## Overview of distance to the site's neighbours and change in volume per atom in molybdenum-doped crystals

For 13 molybdenum-doped crystals, the distance to the site's neighbours and change in volume per atom were calculated with PBEsol using GPAW, and the results are given below.

```
crystal     crystal structure                                                                defect  mean distance to neighbours (Å)  change in volume (%)
MgZnW2O8                   P2                                            Mo-doped, cell of 24 atoms                           1.9397                 -0.27
Hf2TiC3                 P-3m1                                            Mo-doped, cell of 24 atoms                           2.1990                 -0.27
W2Si3Ge                  Cmmm                                            Mo-doped, cell of 24 atoms                           2.6142                 -0.08
WGe2                   I4/mmm                                            Mo-doped, cell of 27 atoms                           2.7036                 -0.07
TiNbAlC                 P-3m1                                            Mo-doped, cell of 32 atoms                           2.0992                 -0.65
CdAs2O6                 P-31m                                            Mo-doped, cell of 27 atoms                           1.9461                  2.01
Ti                        hcp  Mo-doped, +1.6% biaxial strain in the (0001) plane, cell of 36 atoms                           2.8712                 -0.18
Ti2Cu                  I4/mmm                                            Mo-doped, cell of 27 atoms                           2.7679                 -0.50
TaC                 rock salt                                            Mo-doped, cell of 32 atoms                           2.2224                 -0.45
TaCu2AgSe4              P-42m                                            Mo-doped, cell of 32 atoms                           2.4232                 -0.43
WSi2                   P6_222                                            Mo-doped, cell of 27 atoms                           2.6138                 -0.07
WSiGe                    I4mm                                            Mo-doped, cell of 27 atoms                           2.6568                 -0.07
Ta2C                CdI2 type                                            Mo-doped, cell of 27 atoms                           2.1424                 -0.50
```

Of all entries, Mo-doped Ti has the largest distance to the site's neighbours, 2.8712 Å, and Mo-doped MgZnW2O8 the smallest, 1.9397 Å. Sorting by distance to the site's neighbours gives no clear order in change in volume per atom. With 1.9397 Å and 1.9461 Å, the distance to the site's neighbours of Mo-doped MgZnW2O8 and Mo-doped CdAs2O6 is almost equal. Their change in volume per atom differs clearly, -0.27 % for Mo-doped MgZnW2O8 and 2.01 % for Mo-doped CdAs2O6. For the 4 crystals that contain carbon, the mean distance to the site's neighbours comes to 2.1658 Å. The remaining crystals average 2.5041 Å.